The 18 crystals that contain gallium in the following table were each treated with r2SCAN in VASP, and the table shows the calculated effective electron mass, estimated Vickers hardness and longitudinal speed of sound.

| crystal | structure | electron mass (mₑ) | estimated Vickers hardness (GPa) | longitudinal speed of sound (km/s) |
|---|---|---|---|---|
| Al2GaIn3Sb6 | P31m | 0.06 | 4.05 | 4.05 |
| AlGaIn2Sb4 | Pmm2 | 0.03 | 4.07 | 4.05 |
| AlGa2InSb4 | Cm | 0.04 | 4.60 | 4.21 |
| GaIn2As2P | I-4m2 | 0.04 | 5.41 | 4.67 |
| Ga2InAs2P | Imm2 | 0.06 | 6.45 | 5.02 |
| Ga4SbAs3 | Pmm2 | 0.04 | 6.62 | 4.84 |
| GaAl3As4 | P-43m | 0.16 | 6.88 | 5.77 |
| GaAlAs2 | R3m | 0.09 | 6.93 | 5.50 |
| GaAlAs2 | P-4m2 | 0.16 | 6.94 | 5.52 |
| AlGa2As2P | Imm2 | 0.12 | 7.46 | 5.75 |
| Ga4As3P | P-43m | 0.07 | 7.52 | 5.32 |
| Ga6SbAsP4 | C222 | 0.13 | 7.70 | 5.60 |
| Ga4AsP3 | I-42m | 0.36 | 8.36 | 5.96 |
| GaInN2 | P3m1 | 0.08 | 11.07 | 6.28 |
| GaBP2 | P3m1 | 0.32 | 12.72 | 7.71 |
| GaBP2 | P-4m2 | 0.26 | 13.77 | 7.99 |
| GaAl3N4 | P-43m | 0.45 | 18.76 | 9.61 |
| GaAl3N4 | Cm | 0.28 | 19.23 | 9.69 |

The longitudinal speed of sound and the estimated Vickers hardness broadly move together. A crystal with a higher longitudinal speed of sound will usually have a higher estimated Vickers hardness, though not always. Compare GaAl3As4 with Ga4As3P: GaAl3As4 has the higher longitudinal speed of sound (5.77 km/s against 5.32 km/s) but the lower estimated Vickers hardness (6.88 GPa against 7.52 GPa). Of the crystals in the table, 3 contain nitrogen. Their mean longitudinal speed of sound is 8.53 km/s, whereas that of the rest is 5.46 km/s.